Table of outward shift of the neighbours, maximum gap near the Fermi level, maximum shift of a host atom and maximum atomic spin moment for point defects in crystals that contain nitrogen

This step of the workflow collects the outward shift of the neighbours, maximum gap near the Fermi level, maximum shift of a host atom and maximum atomic spin moment of 11 point defects in crystals that contain nitrogen, each calculated with PBEsol using the unnamed code.

| crystal | crystal structure | defect | mean outward shift of neighbours (Å) | max. gap near the Fermi level (eV) | max. shift of a host atom (Å) | max. spin moment of an atom (μB) |
|---|---|---|---|---|---|---|
| YSc3AlN5 | Cm | Sc vacancy (site 3 of 3), cell of 49 atoms | 0.164 | 0.51 | 0.23 | 0.16 |
| Si2Ge3SnN8 | R3m | Ge vacancy, cell of 27 atoms | 0.143 | 0.98 | 0.28 | 0.50 |
| Ta3Al3N8 | Pm | Al vacancy (site 3 of 3), cell of 41 atoms | 0.248 | 1.00 | 0.42 | 0.49 |
| Ge2SiN4 | Pm | N vacancy (site 2 of 8), cell of 41 atoms | -0.119 | 1.09 | 0.23 | 0.10 |
| ScInN2 | Cm | Sc vacancy (site 2 of 3), cell of 35 atoms | 0.243 | 1.10 | 0.36 | 0.50 |
| BC2N | P222_1 | N vacancy, −0.8% biaxial strain in the (010) plane, cell of 63 atoms | 0.067 | 1.13 | 0.14 | 0.18 |
| ScAl2GaN4 | Pm | N vacancy (next to 1 Al, 2 Ga and 1 Sc), cell of 31 atoms | -0.075 | 1.45 | 0.14 | 0.08 |
| ScAlN2 | Pna2_1 | N vacancy (site 1 of 2), cell of 31 atoms | -0.035 | 1.54 | 0.07 | 0.10 |
| Si3N4 | P6_3/m | N vacancy (site 1 of 2), cell of 41 atoms | -0.091 | 2.40 | 0.09 | 0.05 |
| NaScNCl | R3m | Sc-on-Na antisite, cell of 52 atoms | -0.147 | 2.93 | 0.18 | 0.30 |
| AlN | wurtzite | Al vacancy, +1% biaxial strain in the (0001) plane, cell of 35 atoms | 0.201 | 3.18 | 0.21 | 0.43 |

The maximum shift of a host atom mostly follows the maximum atomic spin moment, so that a larger maximum atomic spin moment tends to come with a larger maximum shift of a host atom. One exception is the N vacancy in BC2N compared with the N vacancy in Ge2SiN4: its maximum atomic spin moment is larger, 0.18 μB against 0.10 μB, but its maximum shift of a host atom of 0.14 Å is smaller than the 0.23 Å of the N vacancy in Ge2SiN4. At 0.42 Å, the maximum shift of a host atom of the Al vacancy in Ta3Al3N8 is the largest in this set, while the N vacancy in ScAlN2 has the smallest maximum shift of a host atom, 0.07 Å.